This table holds the change in volume per atom, distance to the site's neighbours and gap between filled and empty levels of 8 chromium-doped crystals. The numbers come from r2SCAN calculations run in the unnamed code.

```
crystal,crystal structure,defect,change in volume (%),mean distance to neighbours (Å),gap between filled and empty levels (eV)
Cu2ZnSnS4,I-4,"Cr-doped, cell of 32 atoms",0.4,2.38,0.0
ZnTe,wurtzite,"Cr-doped, cell of 36 atoms",0.4,2.71,0.0
GaP,zinc blende,"Cr-doped, cell of 54 atoms",0.0,2.35,0.0
Hf3N4,I-43d,"Cr-doped, cell of 28 atoms",-0.4,2.30,0.1
ZnSnP2,I-42d,"Cr-doped, cell of 32 atoms",-1.9,2.32,0.5
CaF2,fluorite,"Cr-doped, cell of 24 atoms",-1.1,2.30,1.6
ZrSiO4,I4_1/amd,"Cr-doped, cell of 48 atoms",1.1,1.74,1.8
Al2O3,R-3c,"Cr-doped, cell of 40 atoms",0.9,1.97,3.9
```

As a rule, a larger distance to the site's neighbours comes with a smaller gap between filled and empty levels. There may be exceptions. Take Cr-doped ZnSnP2 and Cr-doped Hf3N4. The distance to the site's neighbours of Cr-doped ZnSnP2 is larger (2.32 Å vs. 2.30 Å), but its gap between filled and empty levels is larger (0.5 eV vs. 0.1 eV). This goes against the trend.